# Crystals that contain nickel compared by elastic constant C44, Poisson's ratio and formation energy

We calculated the elastic constant C44, Poisson's ratio and formation energy of 13 crystals that contain nickel with PET-OMat-S, using UPET, and collected the results in the table below.

| crystal | C44 (GPa) | Poisson's ratio | formation energy (eV/atom) |
|---|---|---|---|
| MnNi2Sn (Heusler) | 84.93 | 0.40 | -0.195 |
| Al2NiPt (Heusler) | 89.15 | 0.39 | -0.813 |
| TiNi2Cu (R3m) | 39.93 | 0.38 | 0.025 |
| Ni3Pd (P-6m2) | 47.42 | 0.35 | 0.092 |
| Ni2Cu7 (P-31m) | 51.56 | 0.33 | 0.003 |
| Co2NiCu (I4/mmm) | 113.08 | 0.33 | 0.107 |
| Al3Ni12Hg (P4/mmm) | 101.46 | 0.32 | -0.262 |
| Ni7W (Fm-3m) | 131.15 | 0.31 | 0.008 |
| NaSmNi4Si2 (P-6m2) | 16.34 | 0.30 | -0.425 |
| LiInCdNi (F-43m) | 57.02 | 0.28 | -0.219 |
| Co7NiSi8 (R3) | 105.41 | 0.28 | -0.598 |
| Co10NiIr (P3m1) | 82.87 | 0.26 | 0.030 |
| FeCo8Ni3 (P-31m) | 79.77 | 0.25 | 0.005 |

Looking at the formation energy, Co2NiCu comes out on top with 0.107 eV/atom, and Al2NiPt comes last with -0.813 eV/atom. The elastic constant C44 does not follow the formation energy in any obvious way here. The 3 crystals that contain copper have a mean formation energy of 0.045 eV/atom, compared with -0.238 eV/atom for the others.